For 14 crystals of three elements, the Young's modulus, volume per atom and bulk modulus were calculated with MACE-MPA-0. The calculations were run in MACE, and the results are collected in the table below.

| crystal | structure | Young's modulus (GPa) | volume per atom (Å³) | bulk modulus (GPa) |
|---|---|---|---|---|
| ZnSnS2 | Pm | 29.4 | 24.2 | 38.8 |
| SrCaCl4 | R-3m | 29.9 | 27.4 | 39.5 |
| Li9SbAs2 | Immm | 69.1 | 15.6 | 40.2 |
| Zn2TeSe | P3m1 | 56.7 | 26.7 | 48.7 |
| Al5NiAg2 | Pmm2 | 75.5 | 15.6 | 92.8 |
| SiGeO4 | F-43m | 114.3 | 19.2 | 128.2 |
| Mg2NbO4 | Imma | 164.2 | 11.7 | 148.1 |
| Fe6CoNi | P4/mmm | 228.4 | 11.8 | 196.1 |
| MnNi5Pt2 | Cmmm | 238.6 | 12.6 | 199.3 |
| FeNi2Pt | Pmm2 | 250.6 | 12.5 | 212.7 |
| WMo2Si6 | Immm | 449.4 | 13.6 | 268.0 |
| Ta4SiC3 | Pm-3m | 470.9 | 12.4 | 309.8 |
| TaNbW4 | Cmme | 308.2 | 16.7 | 319.9 |
| ZrMoN2 | P6_3/mmc | 349.1 | 11.1 | 329.6 |

A larger volume per atom usually goes together with a lower Young's modulus in this table. WMo2Si6 and Mg2NbO4 run against this tendency. WMo2Si6 has the larger volume per atom (13.6 Å³ against 11.7 Å³), yet its Young's modulus is higher (449.4 GPa against 164.2 GPa). The volume per atom ranges from 11.1 Å³ for ZrMoN2 to 27.4 Å³ for SrCaCl4.